**Mean nearest-neighbour distance, band gap and effective electron mass in crystals that contain bismuth**

Here are 10 crystals that contain bismuth, each with its mean nearest-neighbour distance, band gap and effective electron mass. None of these numbers is measured. They come from r2SCAN calculations that I ran in VASP.

```
crystal             mean nearest-neighbour distance (Å)  band gap (eV)  electron mass (mₑ)
NaHf2BiO6 (P4mm)                                   2.10          3.313               0.962
Ti2Bi2O7 (Fd-3m)                                   2.05          3.063               1.042
LiSn2BiO6 (R3)                                     2.09          2.582               0.767
Cd2Bi2S4IBr (Cm)                                   2.66          2.095               0.351
TaPb2BiO6 (C2/m)                                   2.13          2.043               0.461
NbPb2BiO6 (Amm2)                                   2.07          1.981               0.583
Ca4BiAsO (Cmcm)                                    2.66          1.362               0.273
ZrPbBi2O6 (Pmm2)                                   2.14          1.276               0.568
BaNaTiBiO6 (F-43m)                                 2.16          1.148               0.348
GeBi2Te2S2 (Cm)                                    2.63          0.374               0.167
```

The effective electron mass and the band gap largely move in step: the larger the one, the larger the other, as a rule. The tendency does not hold for NbPb2BiO6 compared with Cd2Bi2S4IBr. Although the effective electron mass of NbPb2BiO6 is larger (0.583 mₑ against 0.351 mₑ), its band gap, 1.981 eV, is smaller than the 2.095 eV of Cd2Bi2S4IBr. If I sort the table by band gap, NaHf2BiO6 comes out on top at 3.313 eV and GeBi2Te2S2 at the bottom at 0.374 eV.